**Computed band gap, mean nearest-neighbour distance, electron affinity and ionisation energy of films that contain oxygen**

Below you will find band gap, mean nearest-neighbour distance, electron affinity and ionisation energy of 10 films that contain oxygen. The numbers come from PBEsol calculations run in the unnamed plane-wave code.

\begin{tabular}{lrrrrrr}
\hline
crystal & crystal structure & film & band gap (eV) & mean nearest-neighbour distance (Å) & electron affinity (eV) & ionisation energy (eV) \\
\hline
Bi2SO2(100) & Pnnm & 3.8 Å & 1.648 & 2.25 & 3.4 & 5.021 \\
La3YO6(11-20) & P3m1 & 5.8 Å & 2.551 & 2.22 & 1.3 & 3.817 \\
Cs2CuAuO2(010) & C2/m & 5.8 Å & 0.917 & 2.17 & 1.2 & 2.093 \\
Mg4ZnO5(010) & Immm & 8.4 Å & 2.787 & 2.10 & 2.2 & 4.966 \\
MgZn2Cd3O6(10-10) & P31m & 15.2 Å & 0.734 & 1.99 & 5.1 & 5.820 \\
NaTaO3(11-20) & R3c & 11.0 Å & 3.037 & 1.98 & 3.5 & 6.545 \\
LaAlO3(11-20) & R-3c & 5.4 Å & 3.673 & 1.94 & 2.2 & 5.869 \\
Li2O(311) & – & 14 Å, Li at the surface & 2.774 & 1.89 & 1.4 & 4.222 \\
SiO2(100) & P4\_12\_12 & 7.5 Å & 5.650 & 1.62 & 2.4 & 8.018 \\
TaBO4(100) & I4\_1/amd & 9.3 Å & 2.998 & 1.56 & 4.3 & 7.290 \\
\hline
\end{tabular}

In most cases a higher ionisation energy goes along with a smaller mean nearest-neighbour distance. Compare MgZn2Cd3O6(10-10) with Li2O(311): MgZn2Cd3O6(10-10) has the higher ionisation energy, 5.820 eV against 4.222 eV, and still its mean nearest-neighbour distance is larger, 1.99 Å against 1.89 Å. Another exception is Bi2SO2(100) compared with Cs2CuAuO2(010). Bi2SO2(100) has the higher ionisation energy (5.021 eV against 2.093 eV), yet its mean nearest-neighbour distance of 2.25 Å is larger than the 2.17 Å of Cs2CuAuO2(010). Bi2SO2(100) comes out on top for mean nearest-neighbour distance with 2.25 Å, while TaBO4(100) sits at the bottom with 1.56 Å.